Using UPET at the PET-OMat-S level, we have calculated the formation energy, bulk modulus and elastic constant C44 of 9 crystals that contain carbon. The results are collected in the table below.

```
crystal            formation energy (eV/atom)  bulk modulus (GPa)  C44 (GPa)
Zr5CN4 (R-3m)                           -1.66              232.03        154
Ti6NbCrC4 (P-6m2)                       -0.55              183.78         34
Ta2GaC (R3m)                            -0.54              190.90        124
Ti6CrSiC4 (P-6m2)                       -0.69              199.97         96
Si3Sn2C (P3m1)                           0.36               73.76         36
Nb2Cr2SiC3 (P3m1)                       -0.20              209.41        137
Zr4C3N (Pm-3m)                          -1.19              219.19        151
Hf2TaNbCN3 (P4mm)                       -1.24              267.48        106
ScZrInC (P-6m2)                         -0.67               88.29         45
```

The bulk modulus is highest for Hf2TaNbCN3, at 267.48 GPa, and lowest for Si3Sn2C, at 73.76 GPa. On the whole, the data show a positive tendency, with a higher elastic constant C44 mostly found alongside a higher bulk modulus. Hf2TaNbCN3 and Nb2Cr2SiC3 run counter to this tendency. The bulk modulus of Hf2TaNbCN3 (267.48 GPa) exceeds that of Nb2Cr2SiC3 (209.41 GPa), whereas the elastic constant C44 of Hf2TaNbCN3 (106 GPa) is lower than that of Nb2Cr2SiC3 (137 GPa). A mean bulk modulus of 239.57 GPa is obtained for the 3 crystals that contain nitrogen, as opposed to 157.69 GPa for the rest of the set.